I ran revPBE+D4 calculations in VASP for 7 crystals of two elements, and the table collects the resulting volume per atom and band gap.

```
crystal    structure  volume per atom (Å³)  band gap (eV)
CdS      zinc blende                 25.10           1.27
SnSe       rock salt                 26.41           0.70
CuI      zinc blende                 26.45           1.39
BiTe       rock salt                 32.70           0.00
InSe            C2/m                 25.58           0.58
NiO        rock salt                  9.16           2.66
CeO2        fluorite                 13.35           1.93
```

Of all the entries, NiO comes out with the largest band gap (2.66 eV) and BiTe with the smallest (0.00 eV). If you compare band gaps and volumes per atom, the crystals with the larger band gaps mostly have the smaller volumes per atom. CuI and InSe are a case where the trend breaks. Although CuI has the larger band gap, at 1.39 eV versus 0.58 eV, its volume per atom is larger, at 26.45 Å³ versus 25.58 Å³.